The table below lists the density of states near the Fermi level and work function of 13 single layers, all calculated with r2SCAN in GPAW. The geometries used here come from an earlier relaxation with PBEsol.

| crystal | DOS within 0.2 eV of the Fermi level (states/eV per atom) | work function (eV) |
|---|---|---|
| WAsBr | 0.19 | 4.5 |
| HfWSe4 | 0.51 | 4.9 |
| VMoTe4 | 0.56 | 5.0 |
| TaSnTe2S2 | 0.31 | 5.0 |
| TiMoSe4 | 0.52 | 5.1 |
| TiSe2 | 0.24 | 5.4 |
| ZrWS4 | 0.49 | 5.4 |
| VMoSe4 | 0.58 | 5.5 |
| TaMoSe4 | 0.54 | 5.6 |
| CrAsSe4 | 0.27 | 5.8 |
| CuBi2S4 | 0.52 | 5.9 |
| VMoS4 | 0.48 | 6.1 |
| TiMoS4 | 0.49 | 6.3 |

Looking at the work function, the extremes are TiMoS4 at 6.3 eV and WAsBr at 4.5 eV. Sorting by density of states near the Fermi level tells little about the work function here, as the two do not appear to be related. Taking only the 3 crystals that contain tungsten, the average work function is 4.9 eV, compared with 5.6 eV for those that do not.